Collected below are 9 films with (11-20) faces and their minimum direct gap, ionisation energy and electron affinity, each value the result of an rSCAN calculation in VASP 6.6.1. The atoms sit where a prior relaxation with r2SCAN placed them.

<table>
<tr><th>crystal</th><th>crystal structure</th><th>film</th><th>minimum direct gap (eV)</th><th>ionisation energy (eV)</th><th>electron affinity (eV)</th></tr>
<tr><td>Al4GaSb2As3(11-20)</td><td>R3m</td><td>8.3 Å</td><td>1.5</td><td>5.33</td><td>4.16</td></tr>
<tr><td>GaInP2(11-20)</td><td>R3m</td><td>4.0 Å</td><td>2.4</td><td>5.81</td><td>3.66</td></tr>
<tr><td>Zn2BeS3(11-20)</td><td>P3m1</td><td>7.3 Å</td><td>3.5</td><td>6.54</td><td>3.02</td></tr>
<tr><td>ZrSiC2(11-20)</td><td>R3m</td><td>9.9 Å</td><td>1.1</td><td>3.74</td><td>2.79</td></tr>
<tr><td>AlBN2(11-20)</td><td>R3m</td><td>4.3 Å</td><td>1.6</td><td>5.04</td><td>3.46</td></tr>
<tr><td>Ca2BrN(11-20)</td><td>R-3m</td><td>3.7 Å</td><td>1.4</td><td>3.08</td><td>1.73</td></tr>
<tr><td>HgCdTe2(11-20)</td><td>P3m1</td><td>11.5 Å</td><td>1.2</td><td>5.43</td><td>4.22</td></tr>
<tr><td>ScAlN2(11-20)</td><td>R3m</td><td>9.8 Å</td><td>2.3</td><td>4.40</td><td>2.09</td></tr>
<tr><td>NaYS2(11-20)</td><td>R-3m</td><td>7.9 Å</td><td>2.8</td><td>5.27</td><td>2.45</td></tr>
</table>

Looking at electron affinity alone, HgCdTe2(11-20) leads with 4.22 eV, and Ca2BrN(11-20) trails with 1.73 eV. Where the ionisation energy is higher, the electron affinity is mostly larger too. Zn2BeS3(11-20) and Al4GaSb2As3(11-20) go against this tendency. Zn2BeS3(11-20) has the higher ionisation energy (6.54 eV against 5.33 eV), yet its electron affinity is smaller than that of Al4GaSb2As3(11-20): 3.02 eV compared with 4.16 eV. With an ionisation energy of 5.33 eV against 5.27 eV, Al4GaSb2As3(11-20) and NaYS2(11-20) are close in that respect. Their electron affinities are not, at 4.16 eV and 2.45 eV.